The mean nearest-neighbour distance and density of states near the Fermi level of crystals of space group P3m1 from calculation

For 17 crystals of space group P3m1, the mean nearest-neighbour distance and density of states near the Fermi level given below were calculated with r2SCAN in VASP. Unlike the other columns, the mean atomic mass comes from the formula, not from the calculations.

| crystal | mean atomic mass (u) | mean nearest-neighbour distance (Å) | DOS within 0.2 eV of the Fermi level (states/eV per atom) |
|---|---|---|---|
| NbBC2 | 31.93 | 1.85 | 0.5 |
| MgAl2GeC | 32.58 | 2.28 | 0.1 |
| TaSi3C4 | 39.16 | 1.92 | 0.3 |
| WSi3C4 | 39.52 | 1.91 | 0.3 |
| TiNb2CN2 | 45.62 | 2.18 | 0.4 |
| Al3SbAsN | 48.61 | 2.23 | 0.1 |
| CoNiPtSi6 | 53.47 | 2.31 | 0.2 |
| Ga2AsN | 57.09 | 2.10 | 0.1 |
| Zr3Nb3C4 | 60.04 | 2.22 | 0.6 |
| CoNi2Pd3Si3 | 64.43 | 2.31 | 0.4 |
| Ge5Sn2C | 76.57 | 2.35 | 0.1 |
| Ta2CrMoP4 | 79.22 | 2.44 | 0.5 |
| Ga3Sb2As | 87.94 | 2.55 | 0.0 |
| SiSn3 | 96.05 | 2.67 | 0.0 |
| Ta2Cu3Ag | 110.07 | 2.68 | 0.6 |
| In2Ni2Bi | 111.20 | 2.66 | 0.5 |
| La2InAu2Ge | 143.20 | 2.87 | 0.5 |

At the top of the mean nearest-neighbour distance scale stands La2InAu2Ge with 2.87 Å, at the bottom NbBC2 with 1.85 Å. Crystals with a larger mean nearest-neighbour distance tend to have a higher mean atomic mass as well. Compared with Ga2AsN, MgAl2GeC has a larger mean nearest-neighbour distance (2.28 Å against 2.10 Å) but a lower mean atomic mass (32.58 u against 57.09 u), contrary to the trend.